# Maximum atomic spin moment and density of states near the Fermi level across point defects in crystals that contain aluminium

The table lists maximum atomic spin moment and density of states near the Fermi level for 13 point defects in crystals that contain aluminium, calculated with PBE in SIESTA.

```
crystal,crystal structure,defect,max. spin moment of an atom (μB),DOS within 0.4 eV of the Fermi level (states/eV per atom)
Ti3Al2Mo3C4,P3m1,11.1% Mn,2.5,0.44
Al6CoIr5,Cmmm,"Al-on-Ir antisite (site 3 of 3), cell of 36 atoms",0.6,0.31
V3Al3C4O4,Pm,25% F,1.8,0.31
Al2Co,P-3m1,25% Zn,1.5,0.64
AlFe,CsCl type,"Sn-doped, cell of 32 atoms",1.0,1.06
Al3PN2,P3m1,"Fe-doped, cell of 36 atoms",3.4,0.13
Mn2AlB2,Cmmm,"Mo-doped, cell of 25 atoms",0.6,0.57
Al3FeCo4,Im-3m,"Co vacancy, cell of 31 atoms",2.7,0.53
Al2NiCu,Cm,11.1% Fe,1.1,0.31
AlNi,R-3m,"Fe-doped, +1.6% biaxial strain in the (0001) plane, cell of 32 atoms",2.0,0.53
VMnAlC,P-6m2,12.5% Sn,1.7,0.73
Al7Co4Cu3,P3m1,16.7% Cd,1.2,0.65
MnAl4Cu,I422,"Cu vacancy, cell of 23 atoms",1.2,0.42
```

No clear link between maximum atomic spin moment and density of states near the Fermi level appears in these data.